Density, shear modulus and longitudinal speed of sound of crystals that contain niobium, calculated values

Calculations with PET-OMat-S in UPET supply the density, shear modulus and longitudinal speed of sound of the 11 crystals that contain niobium shown below.

```
crystal    structure  density (g/cm³)  shear modulus (GPa)  longitudinal speed of sound (km/s)
Hf5NbB4         P4/m             11.9                88.49                               4.878
TaNb2CN2        Amm2             10.0               197.24                               7.531
NbInBi            Cc              9.6                38.02                               3.644
Ta2NbMoP4       P3m1              9.0               124.25                               6.344
TaNbP2            C2              8.7               111.24                               6.312
TaNbP2          Imm2              8.7               111.80                               6.308
TiNbMo2         Cmmm              8.4                41.33                               5.376
NbVC2           Imma              6.8               174.88                               8.746
TiNbO4        Pmn2_1              4.9                94.74                               8.213
Nb2NiSnO8       C2/m              4.8                43.81                               5.224
NaNbO3           R-3              4.0                36.62                               5.537
```

In general, a higher shear modulus is accompanied by a higher longitudinal speed of sound, though the relation is not strict. An exception is found in Hf5NbB4 and NaNbO3. The shear modulus of Hf5NbB4 is higher (88.49 GPa against 36.62 GPa), but its longitudinal speed of sound, at 4.878 km/s, is lower than that of NaNbO3, at 5.537 km/s. The values of longitudinal speed of sound lie between 3.644 km/s, found for NbInBi, and 8.746 km/s, found for NbVC2.